### Films with (100) faces: density of states near the Fermi level and work function

For 10 films with (100) faces, density of states near the Fermi level and work function were calculated with PBE in CP2K and are tabulated below. Structures were relaxed beforehand with PBEsol.

```json
[
  {"crystal": "Si2GeC(100)", "crystal structure": "Pmn2_1", "film": "5.0 Å", "DOS within 0.2 eV of the Fermi level (states/eV per atom)": 0.452, "work function (eV)": 4.9},
  {"crystal": "WP2(100)", "crystal structure": "C2/m", "film": "14.8 Å", "DOS within 0.2 eV of the Fermi level (states/eV per atom)": 0.414, "work function (eV)": 4.8},
  {"crystal": "Ni2Si(100)", "crystal structure": "Pnma", "film": "9.8 Å", "DOS within 0.2 eV of the Fermi level (states/eV per atom)": 0.487, "work function (eV)": 4.7},
  {"crystal": "IrRu3(100)", "crystal structure": "Imm2", "film": "5.4 Å", "DOS within 0.2 eV of the Fermi level (states/eV per atom)": 1.496, "work function (eV)": 4.7},
  {"crystal": "CoW2B2(100)", "crystal structure": "Immm", "film": "4.7 Å", "DOS within 0.2 eV of the Fermi level (states/eV per atom)": 0.808, "work function (eV)": 4.6},
  {"crystal": "ZrCuSiAs(100)", "crystal structure": "P4/nmm", "film": "7.3 Å", "DOS within 0.2 eV of the Fermi level (states/eV per atom)": 0.518, "work function (eV)": 4.6},
  {"crystal": "WMoSi4(100)", "crystal structure": "C2/m", "film": "11.7 Å", "DOS within 0.2 eV of the Fermi level (states/eV per atom)": 0.389, "work function (eV)": 4.6},
  {"crystal": "HfNi2Si2(100)", "crystal structure": "I4/mmm", "film": "3.7 Å", "DOS within 0.2 eV of the Fermi level (states/eV per atom)": 0.579, "work function (eV)": 4.5},
  {"crystal": "Ag3Sn(100)", "crystal structure": "Pmmn", "film": "4.8 Å", "DOS within 0.2 eV of the Fermi level (states/eV per atom)": 0.469, "work function (eV)": 4.4},
  {"crystal": "Lu2Al2SiGe(100)", "crystal structure": "Imm2", "film": "7.9 Å", "DOS within 0.2 eV of the Fermi level (states/eV per atom)": 0.433, "work function (eV)": 3.5}
]
```

Extremes of density of states near the Fermi level: IrRu3(100) at 1.496 states/eV per atom and WMoSi4(100) at 0.389 states/eV per atom. The work function appears unrelated to the density of states near the Fermi level within this set. The 6 crystals that contain silicon have a mean density of states near the Fermi level of 0.476 states/eV per atom, against 0.797 states/eV per atom for the rest.